## Crystals of space group Cmmm: bulk modulus, longitudinal speed of sound, mean nearest-neighbour distance and transverse speed of sound

The table lists bulk modulus, longitudinal speed of sound, mean nearest-neighbour distance and transverse speed of sound for 8 crystals of space group Cmmm. All values were calculated at the PBEsol level with VASP.

| crystal | bulk modulus (GPa) | longitudinal speed of sound (km/s) | mean nearest-neighbour distance (Å) | transverse speed of sound (km/s) |
|---|---|---|---|---|
| TaW | 263.4 | 4.5 | 2.76 | 2.11 |
| ZnCdF4 | 99.9 | 5.1 | 2.06 | 2.26 |
| Na2YTe2F | 38.8 | 4.0 | 2.71 | 2.22 |
| Nb3Cu | 176.4 | 5.2 | 2.69 | 2.39 |
| Al3Sn | 64.9 | 4.3 | 2.97 | 1.56 |
| Ti8CN3 | 213.2 | 8.8 | 2.06 | 5.14 |
| YSc2AlN4 | 204.6 | 8.9 | 2.20 | 5.27 |
| Ir3RuO8 | 297.5 | 6.4 | 1.95 | 3.12 |

A higher transverse speed of sound mostly goes with a smaller mean nearest-neighbour distance. YSc2AlN4 departs from the tendency relative to Ir3RuO8: transverse speed of sound 5.27 km/s against 3.12 km/s, mean nearest-neighbour distance 2.20 Å against 1.95 Å. Its mean nearest-neighbour distance is thus larger although its transverse speed of sound is higher. ZnCdF4 and Na2YTe2F have nearly the same transverse speed of sound (2.26 km/s and 2.22 km/s) but clearly different mean nearest-neighbour distance (2.06 Å and 2.71 Å).